So what we're looking at is Young's modulus and formation energy for 9 crystals that contain tin, all calculated with PET-OMAD-S in UPET.

```
crystal            Young's modulus (GPa)  formation energy (eV/atom)
GeSn4PbSe6 (C2/m)                     67                       -0.42
Si6GeSn4C (C2)                        91                        0.25
Pt2Sn2SeS7 (Cm)                       64                       -0.44
WSn2 (P6_222)                        178                        0.41
Si5Sn3 (P-43m)                        80                        0.13
SnPb6Te6Se (R3m)                      53                       -0.38
Si2GeSn3N8 (C2)                      174                       -0.29
Si2GeSn3C6 (Cm)                      254                        0.48
Mg4SnTe4Se (R3m)                      78                       -0.77
```

If you sort by Young's modulus, you'll see that the formation energy mostly goes up along with it, so a higher Young's modulus tends to come with a higher formation energy. Against the trend, Mg4SnTe4Se has a higher Young's modulus than SnPb6Te6Se, 78 GPa against 53 GPa, and a formation energy that is lower, -0.77 eV/atom against -0.38 eV/atom.

Among these crystals, Si2GeSn3C6 has the highest Young's modulus, 254 GPa, while SnPb6Te6Se has the lowest, 53 GPa. Averaged over the 4 crystals that contain selenium, the Young's modulus is 66 GPa, while the others come to 155 GPa. Whether all of these crystals can be made is a separate question that calculations of this kind do not answer, since some exist only on paper.